**The density of states near the Fermi level, mean nearest-neighbour distance and Fermi velocity of crystals with the Heusler structure**

The following table gives the calculated density of states near the Fermi level, mean nearest-neighbour distance and Fermi velocity of 9 crystals with the Heusler structure. The calculations were carried out with TPSS in VASP 6.6.1.

| crystal | DOS within 0.2 eV of the Fermi level (states/eV per atom) | mean nearest-neighbour distance (Å) | mean Fermi velocity (×10⁵ m/s) |
|---|---|---|---|
| MnAg2Sn | 0.3 | 2.863 | 7.35 |
| NiAu2Sn | 0.6 | 2.797 | 5.94 |
| ZrInCu2 | 0.3 | 2.762 | 6.88 |
| MnRh2Sn | 0.4 | 2.703 | 4.53 |
| MnGaPt2 | 0.5 | 2.674 | 6.38 |
| AlGaRu2 | 0.8 | 2.596 | 4.98 |
| HfVFe2 | 0.9 | 2.590 | 2.81 |
| AlGaCo2 | 0.6 | 2.458 | 2.77 |
| MnGaCo2 | 0.5 | 2.449 | 2.14 |

Crystals with a higher Fermi velocity tend to have a larger mean nearest-neighbour distance as well. An exception is provided by ZrInCu2 and NiAu2Sn. The Fermi velocity is higher for ZrInCu2, at 6.88 ×10⁵ m/s compared with 5.94 ×10⁵ m/s, yet the mean nearest-neighbour distance of ZrInCu2 is smaller, at 2.762 Å compared with 2.797 Å. Of all entries, the mean nearest-neighbour distance of MnAg2Sn is the largest, with 2.863 Å. The mean nearest-neighbour distance of MnGaCo2 is the smallest, with 2.449 Å.